Below are the minimum optical phonon frequency, mean nearest-neighbour distance and maximum zone-centre phonon frequency without LO shift for 8 crystals that contain fluorine. I computed every value with PBE+U in SIESTA 5.4.2.

\begin{tabular}{lrrrr}
\hline
crystal & structure & min. optical phonon at Γ (cm⁻¹) & mean nearest-neighbour distance (Å) & max. phonon at Γ, no LO shift (cm⁻¹) \\
\hline
Na2LiFeF6 & P-3m1 & -141.3 & 2.08 & 670.22 \\
K2LiFeF6 & P-3m1 & -28.1 & 2.16 & 616.16 \\
Cs2LiFeF6 & P-3m1 & 42.2 & 2.22 & 537.18 \\
NiF2 & rutile & -61.7 & 2.01 & 525.66 \\
MnF2 & rutile & -78.2 & 2.11 & 475.48 \\
Cs2NaFeF6 & Fm-3m & 79.0 & 2.25 & 463.91 \\
VF2 & rutile & 20.0 & 2.12 & 459.34 \\
Cs2NaBiF6 & Fm-3m & -43.2 & 2.49 & 451.62 \\
\hline
\end{tabular}

The minimum optical phonon frequency of Cs2NaFeF6, 79.0 cm⁻¹, is the highest minimum optical phonon frequency here, while that of Na2LiFeF6, -141.3 cm⁻¹, is the lowest minimum optical phonon frequency. Crystals with a larger mean nearest-neighbour distance mostly have a higher minimum optical phonon frequency as well, though not in every case. Cs2NaBiF6 and Cs2LiFeF6 do not fit the trend: mean nearest-neighbour distance 2.49 Å against 2.22 Å, yet minimum optical phonon frequency -43.2 cm⁻¹ against 42.2 cm⁻¹, so the minimum optical phonon frequency of Cs2NaBiF6 is lower. For MnF2 and VF2 the mean nearest-neighbour distance is almost the same (2.11 Å, 2.12 Å). The minimum optical phonon frequency is not: -78.2 cm⁻¹ for MnF2, 20.0 cm⁻¹ for VF2. Reading the phonon table, keep in mind that I give imaginary frequencies with a minus sign. Each of these means the structure is not stable in the form I computed.